# Calculated band gap and ionisation energy of films that contain sulfur

Consider the following 10 films that contain sulfur. Their band gap and ionisation energy were calculated using GPAW at the PBE level, and the results are given in the table.

| crystal | crystal structure | film | band gap (eV) | ionisation energy (eV) |
|---|---|---|---|---|
| PtS(101) | P4_2/mmc | 18.3 Å | 0.35 | 5.45 |
| WSBr(001) | F-43m | 15.1 Å | 0.58 | 4.58 |
| Hg3TeSeS(11-20) | P3m1 | 8.9 Å | 0.72 | 5.30 |
| HgS(10-10) | wurtzite | 7.4 Å | 0.73 | 5.60 |
| TlBiSeS(100) | C2/m | 15.1 Å | 0.79 | 4.29 |
| HfSnS4(110) | Imma | 10.4 Å | 1.04 | 6.22 |
| ZnS(10-10) | wurtzite | 16.7 Å | 2.14 | 6.03 |
| KLi2PS4(100) | I-42m | 9.8 Å | 2.57 | 5.79 |
| Be2Cd2TeS3(11-20) | P3m1 | 3.9 Å | 2.74 | 6.03 |
| Zn4TeSe2S(11-20) | P3m1 | 4.1 Å | 2.75 | 5.95 |

Looking down the ionisation energy column, the values run from 4.29 eV for TlBiSeS(100) up to 6.22 eV for HfSnS4(110). As a general tendency, where the band gap is larger, the ionisation energy is higher too. Compare TlBiSeS(100) with PtS(101): TlBiSeS(100) has the larger band gap, 0.79 eV as against 0.35 eV, and yet its ionisation energy (4.29 eV) is lower than that of PtS(101) (5.45 eV). Likewise, Zn4TeSe2S(11-20) has a larger band gap than HfSnS4(110) (2.75 eV and 1.04 eV respectively), while its ionisation energy is lower (5.95 eV and 6.22 eV).